Here you will find calculated values of the density of states near the Fermi level and defect formation energy for 18 hydrogen interstitials. The calculations were done with PBE+D3(BJ) in GPAW.

| crystal | crystal structure | defect | DOS within 0.4 eV of the Fermi level (states/eV per atom) | defect formation energy (eV) |
|---|---|---|---|---|
| VTeSe | P-6m2 | H interstitial, cell of 25 atoms | 0.60 | −0.590 |
| TaS2 | P6_3/mmc | H interstitial, cell of 25 atoms | 0.51 | −0.539 |
| TaNbMo2S8 | P-6m2 | H interstitial, cell of 37 atoms | 0.28 | −0.507 |
| NbWS4 | P-6m2 | H interstitial, cell of 25 atoms | 0.27 | −0.450 |
| VMoTe2S2 | P3m1 | H interstitial, cell of 25 atoms | 0.28 | −0.160 |
| VWS4 | P-6m2 | H interstitial, cell of 25 atoms | 0.28 | −0.024 |
| TaNbPdS6 | Cm | H interstitial, cell of 28 atoms | 0.18 | 0.024 |
| ZrTe2 | CdI2 type | H interstitial, −0.75% biaxial strain in the (0001) plane, cell of 28 atoms | 0.36 | 0.350 |
| HfTe2 | CdI2 type | H interstitial, cell of 28 atoms | 0.27 | 0.401 |
| TaSeS | P6_3mc | H interstitial, cell of 25 atoms | 0.53 | 0.425 |
| HfTiTe4 | P-3m1 | H interstitial, cell of 25 atoms | 0.41 | 0.489 |
| PtSeS | P-3m1 | H interstitial, cell of 25 atoms | 0.24 | 0.663 |
| TiSe2 | CdI2 type | H interstitial, cell of 28 atoms | 0.35 | 0.736 |
| Hf2Te2SeS | P3m1 | H interstitial, cell of 25 atoms | 0.22 | 0.759 |
| PtSe2 | CdI2 type | H interstitial, cell of 28 atoms | 0.28 | 0.859 |
| TiVI6 | P-31m | H interstitial, cell of 25 atoms | 0.63 | 0.955 |
| SnO | P4/nmm | H interstitial, cell of 33 atoms | 0.07 | 1.246 |
| NbMo3S8 | P-6m2 | H interstitial, cell of 37 atoms | 0.30 | 1.260 |

The H interstitial in NbMo3S8 has the highest defect formation energy in this set, 1.260 eV, while the H interstitial in VTeSe has the lowest, −0.590 eV. Comparing the defect formation energy with the density of states near the Fermi level across the table, no clear pattern appears. The H interstitial in SnO and the H interstitial in NbMo3S8 have nearly the same defect formation energy (1.246 eV and 1.260 eV), but clearly different values of the density of states near the Fermi level: 0.07 states/eV per atom and 0.30 states/eV per atom.

Each defect here is neutral, and its energy is taken relative to the pure elements, with which atoms are exchanged.